Calculated lattice parameter a and elastic constant C33 for 9 crystals of space group P422 are tabulated here. Method: PET-OMat-S, program: UPET.

| crystal | a (Å) | C33 (GPa) |
|---|---|---|
| HfWTe8 | 6.6408 | 63.1 |
| HfTi2NbO8 | 5.0754 | 455.3 |
| ZrWSe8 | 5.9896 | 122.5 |
| In8Co2AgAu | 6.6857 | 81.0 |
| HfTi2VO8 | 4.9995 | 478.2 |
| ZrWTe8 | 6.6322 | 62.7 |
| Nb8AlNi2Si | 6.2838 | 270.5 |
| WSnTe8 | 6.5650 | 31.4 |
| HfTi2RuO8 | 4.9678 | 476.4 |

Of all entries, In8Co2AgAu has the largest lattice parameter a at 6.6857 Å, while HfTi2RuO8 has the smallest at 4.9678 Å. Crystals with a higher elastic constant C33 mostly have a smaller lattice parameter a. Not every pair follows this. For In8Co2AgAu the elastic constant C33 is 81.0 GPa, for WSnTe8 it is 31.4 GPa, yet the lattice parameter a of In8Co2AgAu, at 6.6857 Å, is larger than the 6.5650 Å of WSnTe8. The mean lattice parameter a is 5.0142 Å among the 3 crystals that contain oxygen and 6.4662 Å among the rest.